Here are the maximum gap near the Fermi level and maximum atomic spin moment I got for 11 fluorine vacancies. All values were calculated in GPAW with HSE06@PBE. All structures had been relaxed with r2SCAN first, and the calculations here were done on those.

| crystal | crystal structure | defect | max. gap near the Fermi level (eV) | max. spin moment of an atom (μB) |
|---|---|---|---|---|
| HfSF2 | P4/mmm | F vacancy, cell of 31 atoms | 1.43 | 0.165 |
| LiF | rock salt | F vacancy, cell of 53 atoms | 7.06 | 0.027 |
| BaClF | P4/nmm | F vacancy, cell of 23 atoms | 5.05 | 0.028 |
| RbAsF6 | R-3 | F vacancy, cell of 23 atoms | 3.53 | 0.256 |
| K3SiF7 | P4/mbm | F vacancy (3-fold site), cell of 43 atoms | 4.60 | 0.234 |
| PbF2 | Pnma | F vacancy (4-fold site), cell of 23 atoms | 3.48 | 0.081 |
| AlF3 | ReO3 type | F vacancy, cell of 31 atoms | 6.19 | 0.096 |
| InBF4 | Pnma | F vacancy (site 2 of 3), cell of 23 atoms | 2.29 | 0.123 |
| RbBe2BO3F2 | R32 | F vacancy, cell of 35 atoms | 5.66 | 0.067 |
| BaLiF3 | cubic perovskite | F vacancy, cell of 39 atoms | 6.71 | 0.023 |
| CaF2 | fluorite | F vacancy, cell of 23 atoms | 6.82 | 0.028 |

The F vacancy in RbAsF6 had the largest maximum atomic spin moment in the table (0.256 μB), and the F vacancy in BaLiF3 had the smallest maximum atomic spin moment (0.023 μB). Crystals with a larger maximum atomic spin moment mostly had a smaller maximum gap near the Fermi level.

One exception was the F vacancy in RbAsF6: its maximum atomic spin moment was larger than that of the F vacancy in HfSF2 (0.256 μB against 0.165 μB), yet its maximum gap near the Fermi level was larger (3.53 eV against 1.43 eV). The comparison of the F vacancy in K3SiF7 with the F vacancy in PbF2 was one more case that did not follow the trend. The maximum atomic spin moment was larger for the F vacancy in K3SiF7, at 0.234 μB compared with 0.081 μB for the F vacancy in PbF2, yet the maximum gap near the Fermi level of the F vacancy in K3SiF7 was larger, at 4.60 eV compared with 3.48 eV.